# Results for crystals of space group C2: density and band gap

Using CP2K 2026.2 with PBE, I calculated the density and band gap of 7 crystals of space group C2, as listed below.

```json
[
  {"crystal": "Hf2Si3Ge", "density (g/cm³)": 8.543, "band gap (eV)": 0.00},
  {"crystal": "Ga2In4As5P", "density (g/cm³)": 5.084, "band gap (eV)": 0.00},
  {"crystal": "TiNiSi2Ge2", "density (g/cm³)": 5.684, "band gap (eV)": 0.00},
  {"crystal": "Ti2SiGe3", "density (g/cm³)": 6.000, "band gap (eV)": 0.00},
  {"crystal": "ZrWSi2Ge2", "density (g/cm³)": 8.164, "band gap (eV)": 0.00},
  {"crystal": "Sn2TeS3", "density (g/cm³)": 3.775, "band gap (eV)": 1.26},
  {"crystal": "MgSi2SnO7", "density (g/cm³)": 3.987, "band gap (eV)": 3.00}
]
```

Of all the crystals in the table, Hf2Si3Ge came out with the highest density, 8.543 g/cm³, while Sn2TeS3 came out with the lowest density, 3.775 g/cm³. The density and the band gap tended to move in opposite directions: where the density was higher, the band gap was mostly smaller.

One exception was MgSi2SnO7: its density was higher than that of Sn2TeS3 (3.987 g/cm³ against 3.775 g/cm³), yet its band gap was larger (3.00 eV against 1.26 eV). I split the table into the 4 crystals that contain germanium and the remainder. The mean density was 7.098 g/cm³ for the first group and 4.282 g/cm³ for the second. Band gaps calculated with PBE are usually smaller than measured ones. Whether all of these crystals can be made was not something the calculations could show, and a few exist only on paper.